Using PBEsol in VASP 6.6.1, I worked out the density of states near the Fermi level and change in volume per atom for 9 point defects in crystals that contain cobalt, and these calculated values make up the table below.

| crystal | crystal structure | defect | DOS within 0.4 eV of the Fermi level (states/eV per atom) | change in volume (%) |
|---|---|---|---|---|
| CoCu2Ag | Pmm2 | 12.5% Li | 0.82 | -1.32 |
| Co2AuSn | P-6m2 | 12.5% Pd | 1.14 | -0.61 |
| Co5Cu | P-62m | 25% Ni | 0.90 | -0.40 |
| TiCo2Sn | Heusler | 25% Ni | 0.73 | 0.28 |
| Al7Co | P2/m | 7.14% Ge | 0.44 | 0.31 |
| Al4Co2NiIr | Pmmm | 25% Cu | 0.45 | 1.55 |
| CoNi3Si4 | R3 | Pt-doped, cell of 32 atoms | 0.33 | 2.36 |
| MnCoB4 | Pmm2 | Ga-doped, cell of 24 atoms | 0.38 | 3.02 |
| CoNiSn4 | P4/mmm | Ag-doped, cell of 24 atoms | 0.45 | 3.14 |

Looking at the density of states near the Fermi level, the two ends of the range are Co2AuSn with 12.5% Pd at 1.14 states/eV per atom and Pt-doped CoNi3Si4 at 0.33 states/eV per atom. There is a general tendency for the density of states near the Fermi level to be lower where the change in volume per atom is larger. Ag-doped CoNiSn4 and Pt-doped CoNi3Si4 are a case where the tendency fails, since Ag-doped CoNiSn4 has the larger change in volume per atom (3.14 % compared with 2.36 %) but a density of states near the Fermi level that is higher (0.45 states/eV per atom compared with 0.33 states/eV per atom). Averaged over the 3 crystals that contain nickel, the density of states near the Fermi level is 0.41 states/eV per atom, compared with 0.73 states/eV per atom for the rest.